Using VASP with BEEF-vdW, we computed the density and volume per atom of 9 crystals of two elements. The table gives the values. The mean atomic mass needed no calculation beyond the formula.

| crystal | structure | mean atomic mass (u) | density (g/cm³) | volume per atom (Å³) |
|---|---|---|---|---|
| WC | WC type | 97.93 | 15.4 | 10.6 |
| Au2Pb | cubic Laves | 200.38 | 14.4 | 23.1 |
| InPd | CsCl type | 110.62 | 9.9 | 18.5 |
| HfO2 | rutile | 70.16 | 9.1 | 12.7 |
| In2Au | antifluorite | 142.20 | 9.0 | 26.4 |
| GaP | wurtzite | 50.35 | 4.0 | 21.0 |
| ZnS | wurtzite | 48.72 | 3.9 | 20.5 |
| Al2O3 | R-3c | 20.39 | 3.9 | 8.8 |
| BN | R3m | 12.41 | 2.1 | 9.9 |

Of the crystals in the table, In2Au had the largest volume per atom (26.4 Å³) and Al2O3 the smallest volume per atom (8.8 Å³). As a tendency, a higher mean atomic mass went with a larger volume per atom in this table. The trend did not hold for WC and ZnS: WC had the higher mean atomic mass (97.93 u, against 48.72 u for ZnS), but its volume per atom, 10.6 Å³, was smaller than that of ZnS, 20.5 Å³.